**Crystals of space group R3m and their calculated formation energy, effective hole mass and effective electron mass**

The formation energy, effective hole mass and effective electron mass given here for 11 crystals of space group R3m were obtained by calculation, with PBEsol as the method and Quantum ESPRESSO 7.5 as the code.

```
crystal      formation energy (eV/atom)  hole mass (mₑ)  electron mass (mₑ)
Al4GaSb5                         -0.123            0.13                0.07
Al3Ga4As7                        -0.364            0.14                0.06
AlIn4P5                          -0.266            0.17                0.08
AlGa4AsP4                        -0.416            0.22                0.37
Al3Ga2As3P2                      -0.426            0.22                0.33
MgPbTeSe                         -0.711            0.28                0.22
Zn3Be2Se2S3                      -0.788            0.45                0.21
Cd2Pb3Te2S3                      -0.430            0.49                0.20
NbCu3Se3S                        -0.526            0.56                1.09
Hf2GeN4                          -1.127            0.87                0.16
AlB4N5                           -1.153            0.97                0.50
```

Comparing the columns shows that a smaller effective hole mass mostly accompanies a higher formation energy, even if the pattern has exceptions. Not every pair fits the tendency. The formation energy of Cd2Pb3Te2S3 (-0.430 eV/atom) is higher than that of MgPbTeSe (-0.711 eV/atom), but the effective hole mass of Cd2Pb3Te2S3, 0.49 mₑ, is larger than the 0.28 mₑ found for MgPbTeSe. Averaged over the 4 crystals that contain gallium, the formation energy is -0.332 eV/atom. For the rest of the table the mean is -0.714 eV/atom.